**Films that contain silver: density of states near the Fermi level and work function**

For 12 films that contain silver, the table gives the density of states near the Fermi level and work function as calculated with r2SCAN. The calculations were run in the unnamed code.

| crystal | crystal structure | film | DOS within 0.2 eV of the Fermi level (states/eV per atom) | work function (eV) |
|---|---|---|---|---|
| Ag8Au(110) | I4/mmm | 12.2 Å | 0.29 | 4.2 |
| Ag4TeSe5(110) | I4/m | 18.5 Å | 0.49 | 5.0 |
| AlCoAg(110) | I4mm | 12.2 Å | 0.51 | 4.7 |
| Al3Cu3Ag(11-20) | R3m | 6.9 Å | 0.35 | 4.2 |
| Cu2Ag3(101) | P4/nmm | 8.4 Å | 0.31 | 4.2 |
| CrAg2O2(10-10) | P-3m1 | 10.1 Å | 0.25 | 4.6 |
| InCu2Ag2Sn(001) | – | 13 Å, In at the surface | 0.44 | 4.3 |
| Al21Ag5Hg2(11-20) | – | 10 Å, Hg at the surface | 0.41 | 4.3 |
| Al5Cu5Ag3Ir2(100) | – | 8 Å, Ir at the surface | 0.37 | 4.5 |
| Sc2Nb2AgAu(010) | Cm | 6.1 Å | 0.73 | 3.6 |
| Al3Cu2Ag(001) | – | 13 Å, Ag at the surface | 0.26 | 4.2 |
| Cu7Ag2(110) | – | 11 Å, Ag at the surface | 0.28 | 4.1 |

I don't see a clear connection between the density of states near the Fermi level and the work function in these results. Of all the crystals here, Sc2Nb2AgAu(010) has the highest density of states near the Fermi level (0.73 states/eV per atom), while CrAg2O2(10-10) has the lowest (0.25 states/eV per atom).